Minimum direct gap, maximum atomic spin moment and volume per atom for a set of crystals that contain nickel

For 8 crystals that contain nickel, the table gives the minimum direct gap, maximum atomic spin moment and volume per atom as obtained from r2SCAN calculations carried out with VASP. The mean atomic mass is simply obtained from the formula, whereas the other values come from the calculations.

| crystal | structure | minimum direct gap (eV) | mean atomic mass (u) | max. spin moment of an atom (μB) | volume per atom (Å³) |
|---|---|---|---|---|---|
| NiSnO3 | R-3 | 2.0 | 45.08 | 1.68 | 11.13 |
| ZrNiO3 | R3c | 2.8 | 39.58 | 1.61 | 11.27 |
| TiNiO3 | R3c | 2.3 | 30.91 | 1.60 | 10.01 |
| NiF2 | P4_2/mnm | 3.0 | 32.23 | 1.74 | 11.01 |
| HfNiO3 | R3c | 2.8 | 57.04 | 1.61 | 11.08 |
| NiCO3 | R-3c | 3.0 | 23.74 | 1.70 | 8.92 |
| NiF2 | rutile | 3.0 | 32.23 | 1.74 | 11.01 |
| CsNiI3 | P6_3/mmc | 1.5 | 114.46 | 1.41 | 38.61 |

As a rule, though not always, a crystal with a larger minimum direct gap also has a larger maximum atomic spin moment. An exception is found in ZrNiO3 and NiSnO3, where the crystal with the larger minimum direct gap, ZrNiO3 (2.8 eV against 2.0 eV), has the smaller maximum atomic spin moment, 1.61 μB against 1.68 μB.